In the following table you will find 9 films with (001) faces together with their minimum direct gap, ionisation energy and surface energy. All of these numbers were calculated with r2SCAN in the unnamed code.

```
crystal        crystal structure    film  minimum direct gap (eV)  ionisation energy (eV)  surface energy (J/m²)
CO2(001)                P4_12_12  12.7 Å                     6.48                   9.451                   −0.5
PbS(001)               rock salt   6.0 Å                     2.11                   4.659                    0.1
LiBr(001)              rock salt  16.5 Å                     5.77                   6.922                    0.2
KAgSiO3(001)                C2/c   7.5 Å                     2.80                   5.396                    0.3
BaO2(001)                 I4/mmm  13.7 Å                     2.78                   4.592                    0.3
Na2Be2O3(001)             P2_1/c   7.4 Å                     3.70                   4.850                    0.9
LaAs2(001)                P2_1/c  20.3 Å                     0.62                   3.653                    1.0
NbGaO4(001)                 P2/c   4.9 Å                     3.08                   7.321                    1.2
ZrHfO4(001)              P-42_1m  19.3 Å                     4.07                   5.800                    1.9
```

The surface energy ranges from −0.5 J/m² for CO2(001) to 1.9 J/m² for ZrHfO4(001). There is no clear tendency linking the minimum direct gaps and the surface energies of these crystals.